### Computed elastic constant C44, volume per atom and elastic constant C13 across crystals of space group R-3 that contain oxygen

The table below lists the elastic constant C44, volume per atom and elastic constant C13 of 17 crystals of space group R-3 that contain oxygen. I calculate all values with MACE-MPA-0 in MACE.

| crystal | C44 (GPa) | volume per atom (Å³) | C13 (GPa) |
|---|---|---|---|
| La4Hf3O12 | 74.6 | 13.8 | 92 |
| Li2ReMoO6 | 82.8 | 11.0 | 97 |
| Sc2AlBiO6 | 49.3 | 12.6 | 65 |
| CaLa2MnO6 | 32.5 | 13.4 | 77 |
| Y2ScAlO6 | 59.0 | 11.7 | 50 |
| LaCd2SbO6 | 53.0 | 14.6 | 82 |
| Na2NbBiO6 | 34.2 | 13.1 | 77 |
| Al6WO12 | 134.9 | 9.3 | 160 |
| AlInO3 | 80.5 | 10.8 | 108 |
| ZrCdO3 | 27.2 | 13.9 | 84 |
| Al3InO6 | 88.7 | 9.8 | 111 |
| Li16Ta2P8O | 30.7 | 15.9 | 29 |
| ScInBi2O6 | 38.4 | 15.0 | 35 |
| Hf8O13 | 46.3 | 14.3 | 140 |
| MgTiO3 | 72.8 | 10.6 | 79 |
| La2CdMoO6 | 6.9 | 14.3 | 59 |
| RbSn2Sb3O12 | 28.2 | 17.4 | 23 |

I see a tendency for the volume per atom to be smaller in crystals whose elastic constant C44 is higher. Against this tendency, LaCd2SbO6 has a higher elastic constant C44 than CaLa2MnO6 (53.0 GPa against 32.5 GPa) and yet a larger volume per atom (14.6 Å³ against 13.4 Å³). Of the crystals in the table, 5 contain aluminium. Their mean volume per atom is 10.8 Å³, against 13.9 Å³ for the others.

These calculations do not show whether all of these crystals can be made, and some of them exist only on paper.